Below are calculated values of the mean nearest-neighbour distance and surface energy for 11 films with (100) faces. The method is PET-OMAD-S, and the program is UPET 0.3.1.

```
crystal         crystal structure    film  mean nearest-neighbour distance (Å)  surface energy (J/m²)
Hf2Ta3(100)                  C2/m   6.9 Å                               2.7608                    1.9
TaNb(100)                    Cmmm   9.8 Å                               2.7594                    2.6
GePbSeS(100)               Pmn2_1   4.0 Å                               2.6460                    0.3
Rh2Sn(100)                   Pnma   8.3 Å                               2.5833                    1.7
LaRhGe3(100)                 I4mm   6.7 Å                               2.5646                    1.0
Ba2Ni5Ge4(100)               C2/m  16.2 Å                               2.4827                    1.0
YCu2Si2(100)               I4/mmm   7.9 Å                               2.4417                    1.7
VCoSi(100)                   Pnma  11.9 Å                               2.2955                    3.5
YSc2InN4(100)               I-4m2  11.6 Å                               2.2182                    1.0
TiMoC(100)                  I-4m2   8.5 Å                               2.0344                    2.2
TiWO5(100)                 Pmn2_1   5.7 Å                               1.7896                    0.7
```

The mean nearest-neighbour distance does not follow the surface energy in any clear way in this table. The surface energy averages 0.8 J/m² over the 3 crystals that contain germanium. Over the rest it averages 1.9 J/m².